For 9 crystals of three elements, the maximum atomic spin moment and mean nearest-neighbour distance were calculated with PBE in the unnamed plane-wave code, and the results are collected in the following table. The column of mean atomic masses is derived from the formulae and does not depend on the calculations.

```
crystal    structure  mean atomic mass (u)  max. spin moment of an atom (μB)  mean nearest-neighbour distance (Å)
Ni3Ru3P4        Pmm2                  60.3                               0.3                                2.256
Cs3CeF6        Fm-3m                  65.3                               0.9                                2.625
SrRuO3          Imma                  47.3                               1.0                                2.100
Al7Co4Rh3       P3m1                  52.4                               1.3                                2.480
YCoO3       P6_3/mmc                  39.2                               1.5                                1.972
Mn3Fe3Sn2      P-6m2                  71.2                               2.0                                2.534
CrHO2           Pnma                  21.3                               2.3                                1.401
FePO4         P3_121                  25.1                               3.6                                1.603
Cs2MnS2         Ibam                  77.0                               4.1                                2.896
```

Of all entries, the maximum atomic spin moment of Cs2MnS2 is the largest, with 4.1 μB. The maximum atomic spin moment of Ni3Ru3P4 is the smallest, with 0.3 μB. For these crystals, knowledge of the mean nearest-neighbour distance gives no clear indication of the maximum atomic spin moment.